For 11 crystals that contain oxygen, the table gives densities of states near the Fermi level as calculated with r2SCAN+rVV10 in VASP. All structures come from an earlier relaxation with PBEsol, a different method. Unlike the other columns, the mean atomic mass comes from the formula, not from the calculations.

| crystal | structure | mean atomic mass (u) | DOS within 0.2 eV of the Fermi level (states/eV per atom) |
|---|---|---|---|
| Ba2NbBiO6 | P4/mmm | 67 | 0.13 |
| Ba2NbFeO6 | P4/mmm | 52 | 0.14 |
| BaSrW2O6 | Fm-3m | 69 | 0.31 |
| Sr2TaRuO6 | C2/m | 55 | 0.32 |
| Zn2CuO3 | I-4m2 | 40 | 0.35 |
| NaTa2BiO6 | Fm-3m | 69 | 0.35 |
| HfNbPb2O6 | P4/mmm | 78 | 0.37 |
| LaScRuBiO6 | R3 | 59 | 0.39 |
| LaYTi2O6 | P4/mmm | 42 | 0.40 |
| TaNbO4 | Cmmm | 56 | 0.44 |
| VTeO | Pmn2_1 | 65 | 0.48 |

The density of states near the Fermi level is highest for VTeO (0.48 states/eV per atom) and lowest for Ba2NbBiO6 (0.13 states/eV per atom). Here, knowing the density of states near the Fermi level of a crystal says little about its mean atomic mass. For the 3 crystals that contain barium, the mean density of states near the Fermi level comes to 0.19 states/eV per atom. The other crystals give a mean of 0.39 states/eV per atom.